### Crystals that contain vanadium: densities of states near the Fermi level

For this exercise, 10 crystals that contain vanadium were calculated with PBEsol in Elk 10.4.9, and the table gives their densities of states near the Fermi level. The atomic positions and cell shapes come from an earlier relaxation with PBE. The mean atomic mass in the table is simply derived from the formula of each crystal.

```json
[
  {"crystal": "VNiSi (half-Heusler)", "mean atomic mass (u)": 45.91, "DOS within 0.2 eV of the Fermi level (states/eV per atom)": 1.36},
  {"crystal": "TiVW (Imma)", "mean atomic mass (u)": 94.22, "DOS within 0.2 eV of the Fermi level (states/eV per atom)": 1.36},
  {"crystal": "HfVW (Imma)", "mean atomic mass (u)": 137.76, "DOS within 0.2 eV of the Fermi level (states/eV per atom)": 1.22},
  {"crystal": "ZrVW (Imma)", "mean atomic mass (u)": 108.67, "DOS within 0.2 eV of the Fermi level (states/eV per atom)": 1.19},
  {"crystal": "HfTi2V2Si3 (Pm)", "mean atomic mass (u)": 57.55, "DOS within 0.2 eV of the Fermi level (states/eV per atom)": 0.81},
  {"crystal": "Ti2V2Si3Ge (Pm)", "mean atomic mass (u)": 44.31, "DOS within 0.2 eV of the Fermi level (states/eV per atom)": 0.72},
  {"crystal": "NbVC2 (P4/mmm)", "mean atomic mass (u)": 41.97, "DOS within 0.2 eV of the Fermi level (states/eV per atom)": 0.52},
  {"crystal": "ZrVN2 (P-6m2)", "mean atomic mass (u)": 42.55, "DOS within 0.2 eV of the Fermi level (states/eV per atom)": 0.51},
  {"crystal": "ZrVSi (P4/nmm)", "mean atomic mass (u)": 56.75, "DOS within 0.2 eV of the Fermi level (states/eV per atom)": 0.50},
  {"crystal": "TiVC2 (R-3m)", "mean atomic mass (u)": 30.71, "DOS within 0.2 eV of the Fermi level (states/eV per atom)": 0.42}
]
```

The density of states near the Fermi level goes up and down along the group: TiVW 1.36 states/eV per atom, ZrVW 1.19 states/eV per atom, HfVW 1.22 states/eV per atom. If we order the crystals by mean atomic mass, the density of states near the Fermi level mostly increases along the list as well. Not every pair follows this. Although ZrVW has a higher mean atomic mass than VNiSi (108.67 u against 45.91 u), its density of states near the Fermi level is lower (1.19 states/eV per atom against 1.36 states/eV per atom). The trend also fails for ZrVSi and Ti2V2Si3Ge: ZrVSi has the higher mean atomic mass of the two (56.75 u against 44.31 u), but its density of states near the Fermi level is lower, 0.50 states/eV per atom compared with 0.72 states/eV per atom for Ti2V2Si3Ge.